Calculated minimum direct gap, effective electron mass and effective hole mass of crystals of three elements

The table lists 9 crystals of three elements with their minimum direct gap, effective electron mass and effective hole mass, calculated with HSE06+D3(BJ) in the unnamed code. Prior to these calculations, all structures had been relaxed with r2SCAN+D3(BJ). Unlike the other columns, the mean atomic mass is fixed by the formula.

```
crystal     structure  minimum direct gap (eV)  electron mass (mₑ)  mean atomic mass (u)  hole mass (mₑ)
H8C16S3    P2_12_12_1                      3.7               3.663                 10.98            4.24
ZrHfS4          P-3m1                      2.4               0.756                 66.33            0.75
Pt2Sn3S10        C2/m                      2.2               0.729                 71.13            1.37
ScSiSe3           R-3                      2.2               0.736                 61.99            1.88
WMo3S8           Imm2                      2.0               0.575                 60.68            0.67
H2Se6C7           P-1                      1.8               2.265                 37.33            1.28
HfTiS4          P-3m1                      1.1               0.972                 59.10            2.63
Ge3As2P          C2/m                      1.1               0.380                 66.45            0.30
TiGeTe6          C2/m                      0.8               0.237                110.76            0.37
```

The effective electron mass and the mean atomic mass tend to move in opposite directions. An exception is ZrHfS4: its effective electron mass is larger than that of WMo3S8 (0.756 mₑ against 0.575 mₑ), yet its mean atomic mass is higher (66.33 u against 60.68 u). H8C16S3 has the largest effective electron mass (3.663 mₑ) and TiGeTe6 the smallest effective electron mass (0.237 mₑ).